**Values of bulk modulus, mean nearest-neighbour distance, transverse speed of sound and Poisson's ratio in crystals that contain silver**

This entry gives the calculated bulk modulus, mean nearest-neighbour distance, transverse speed of sound and Poisson's ratio for 18 crystals that contain silver, obtained with PBEsol in VASP.

| crystal | bulk modulus (GPa) | mean nearest-neighbour distance (Å) | transverse speed of sound (km/s) | Poisson's ratio |
|---|---|---|---|---|
| AgCl (wurtzite) | 38.8 | 2.5415 | 0.70 | 0.47 |
| CuAgBr2 (P-4m2) | 44.1 | 2.4837 | 1.11 | 0.43 |
| Ag2Te (Cmce) | 68.3 | 2.8406 | 1.17 | 0.42 |
| CuAgBr2 (P4/mmm) | 58.5 | 2.7494 | 1.36 | 0.40 |
| AgMo3 (Cmmm) | 222.7 | 2.6918 | 2.16 | 0.40 |
| YCdAg2 (Heusler) | 86.1 | 2.9720 | 1.61 | 0.38 |
| ZnAg6Sn (Pmm2) | 107.1 | 2.8418 | 1.65 | 0.38 |
| InAgTeSe (Pmm2) | 48.9 | 2.6479 | 1.53 | 0.37 |
| NbCo2Ag (Pm-3m) | 192.7 | 2.5329 | 2.40 | 0.37 |
| InAgTeSe (I2_12_12_1) | 48.2 | 2.6558 | 1.54 | 0.37 |
| AlAgTeSe (I2_12_12_1) | 53.8 | 2.5271 | 1.81 | 0.35 |
| Al2CuAgS4 (I-4) | 82.6 | 2.2951 | 2.70 | 0.35 |
| BeAg2GeS4 (I-42m) | 74.2 | 2.2354 | 2.41 | 0.34 |
| Zr2Ti2CuAg (P4mm) | 119.3 | 2.7701 | 2.49 | 0.34 |
| GdAg (CsCl type) | 68.5 | 3.1273 | 1.66 | 0.33 |
| Ga2AgAsS2 (I-4m2) | 70.1 | 2.3760 | 2.34 | 0.33 |
| Ga2AgAsSeS (C222_1) | 64.5 | 2.3921 | 2.17 | 0.33 |
| Li2AgN (P4/mmm) | 53.3 | 1.9776 | 2.77 | 0.28 |

As a rule, the Poisson's ratio is lower where the transverse speed of sound is higher, with some exceptions. One exception involves NbCo2Ag and GdAg. The transverse speed of sound of NbCo2Ag (2.40 km/s) exceeds that of GdAg (1.66 km/s), while its Poisson's ratio (0.37) is higher than that of GdAg (0.33). Li2AgN shows the highest transverse speed of sound in the table, at 2.77 km/s, while AgCl shows the lowest transverse speed of sound, at 0.70 km/s.